Crystals of space group P-6m2: densities of states near the Fermi level

The table below lists the densities of states near the Fermi level of 12 crystals of space group P-6m2, calculated with LDA in Quantum ESPRESSO 7.5. The starting point for these calculations was a set of structures already relaxed with PBEsol. The mean atomic mass in the table is not a result of the calculations but follows directly from the formula.

| crystal | mean atomic mass (u) | DOS within 0.2 eV of the Fermi level (states/eV per atom) |
|---|---|---|
| Ru6WMo | 110.8 | 1.0 |
| TiNb2CN2 | 45.6 | 0.7 |
| Li2TlCuS2 | 57.7 | 0.1 |
| Mg4AuAs3 | 64.9 | 0.3 |
| BaTaSe2 | 119.1 | 0.5 |
| Nb4P2O | 64.2 | 0.5 |
| Al5CuAg4 | 63.0 | 0.3 |
| Ca3ZrAs2C | 53.3 | 0.4 |
| ZrTaNb2N4 | 64.3 | 0.2 |
| TiWSN | 69.4 | 0.6 |
| Ta2Nb3N5 | 71.1 | 0.1 |
| ZrNb2MoN4 | 53.6 | 0.4 |

Within this set of crystals, the mean atomic mass and the density of states near the Fermi level vary without any clear connection between them.